Calculations with PET-MAD-S 1.6 in UPET 0.3.1 gave longitudinal speed of sound, Young's modulus and formation energy for 14 crystals of space group Cm that contain nitrogen, as tabulated below.

<table>
<tr><th>crystal</th><th>longitudinal speed of sound (km/s)</th><th>Young's modulus (GPa)</th><th>formation energy (eV/atom)</th></tr>
<tr><td>Sc5GaN6</td><td>7.69</td><td>171.28</td><td>−1.8010</td></tr>
<tr><td>TiWCN</td><td>6.37</td><td>330.02</td><td>−0.7680</td></tr>
<tr><td>Al2In4As5N</td><td>4.52</td><td>79.30</td><td>−0.3927</td></tr>
<tr><td>Ta5NbN6</td><td>6.19</td><td>421.15</td><td>−1.2990</td></tr>
<tr><td>HfTa2Nb4N7</td><td>6.24</td><td>323.59</td><td>−1.2820</td></tr>
<tr><td>TaNb3As2N2</td><td>6.47</td><td>342.56</td><td>−0.8251</td></tr>
<tr><td>TaW3C2N2</td><td>5.92</td><td>458.81</td><td>−0.4863</td></tr>
<tr><td>ZrTaNb4N6</td><td>7.64</td><td>485.24</td><td>−1.4217</td></tr>
<tr><td>Zr2W3MoN6</td><td>6.48</td><td>397.75</td><td>−0.7579</td></tr>
<tr><td>ScAl3In4N8</td><td>6.92</td><td>190.14</td><td>−0.8469</td></tr>
<tr><td>Al6As3P2N</td><td>6.70</td><td>120.77</td><td>−0.6411</td></tr>
<tr><td>Al4Ga2AsN5</td><td>8.24</td><td>251.88</td><td>−1.0109</td></tr>
<tr><td>W2MoN3</td><td>5.93</td><td>330.23</td><td>−0.2768</td></tr>
<tr><td>YScN2</td><td>8.09</td><td>311.76</td><td>−2.0534</td></tr>
</table>

In most pairs of crystals, the one with the higher longitudinal speed of sound has the lower formation energy. Al6As3P2N and Ta5NbN6 do not fit this pattern. Longitudinal speed of sound is higher for Al6As3P2N (6.70 km/s against 6.19 km/s), while its formation energy is higher (−0.6411 eV/atom against −1.2990 eV/atom). Averaged over the 3 crystals that contain scandium, formation energy is −1.5671 eV/atom. Over the other crystals it is −0.8329 eV/atom.